We calculated the band gaps of 12 crystals that contain chlorine with PBE, using VASP 6.6.1, and collected the results in the table below. No calculation was needed for the mean atomic mass. It is fixed by each formula.

```
crystal,structure,band gap (eV),mean atomic mass (u)
Hf2Cl,rutile,0.0,131
TiClF,P6_3mc,1.1,34
Zr2GeCl4,P6mm,0.8,57
Sn3Cl2,P-3m1,0.0,85
CaH12Cl2O6,P321,5.0,10
WTe3Cl2,P4/mmm,0.0,106
ReCl,wurtzite,0.0,111
Na3TlCl4,Im-3m,2.8,52
NaCl,Pm,4.0,29
NaFeCl3,cubic perovskite,0.0,37
CCl2,P-3m1,1.6,28
SrCl2,fluorite,5.2,53
```

Ordering the crystals by rising band gap puts them roughly in order of falling mean atomic mass. The tendency does not hold for SrCl2 and CCl2. With 5.2 eV, SrCl2 has a larger band gap than CCl2 (1.6 eV), while its mean atomic mass, 53 u, is higher than that of CCl2 (28 u).